This memo covers 9 crystals with the Heusler structure. Their formation energy and lattice parameter a were calculated with GPAW using PBE, and the results are tabulated below.

<table>
<tr><th>crystal</th><th>formation energy (eV/atom)</th><th>a (Å)</th></tr>
<tr><td>LiCdAg2</td><td>-0.1852</td><td>6.60</td></tr>
<tr><td>TiMnCo2</td><td>-0.2876</td><td>5.85</td></tr>
<tr><td>LiInAg2</td><td>-0.2320</td><td>6.63</td></tr>
<tr><td>Hf2NiRu</td><td>-0.5454</td><td>6.45</td></tr>
<tr><td>LiGa2Au</td><td>-0.3275</td><td>6.43</td></tr>
<tr><td>LiZn2Ir</td><td>-0.3243</td><td>6.04</td></tr>
<tr><td>TiAl2Ni</td><td>-0.3143</td><td>6.10</td></tr>
<tr><td>MnInCu2</td><td>0.0685</td><td>6.20</td></tr>
<tr><td>InFeCo2</td><td>0.0612</td><td>5.98</td></tr>
</table>

Comparing lattice parameter a with formation energy across the table shows no obvious pattern. MnInCu2 shows the highest formation energy in the table, at 0.0685 eV/atom, whilst Hf2NiRu shows the lowest, at -0.5454 eV/atom.